### Table of lattice parameter c, formation energy and mean nearest-neighbour distance for crystals of the NiAs type

Listed below are 9 crystals of the NiAs type with their lattice parameter c, formation energy and mean nearest-neighbour distance. All values were calculated with optB88-vdW in SIESTA.

```
crystal	c (Å)	formation energy (eV/atom)	mean nearest-neighbour distance (Å)
NiBi	5.236	0.191	2.6854
GeTe	7.437	-0.061	3.0769
HgTe	7.335	-0.086	3.0859
NiSn	5.069	-0.098	2.5834
PbTe	8.048	-0.408	3.3173
ZnSe	6.238	-0.440	2.7143
MoN	5.708	-0.800	2.1879
BaO	6.648	-2.989	2.7548
SrO	6.223	-3.156	2.5781
```

The lattice parameter c and the mean nearest-neighbour distance broadly rise together: the crystals with a larger lattice parameter c mostly have a larger mean nearest-neighbour distance. Against this tendency, MoN has a larger lattice parameter c than NiSn (5.708 Å against 5.069 Å) and still a smaller mean nearest-neighbour distance (2.1879 Å against 2.5834 Å). Likewise, SrO does not follow the tendency when set beside NiBi. At 6.223 Å, its lattice parameter c is larger than the 5.236 Å of NiBi, while its mean nearest-neighbour distance (2.5781 Å) is smaller than that of NiBi (2.6854 Å). The mean nearest-neighbour distance ranges from 2.1879 Å for MoN to 3.3173 Å for PbTe.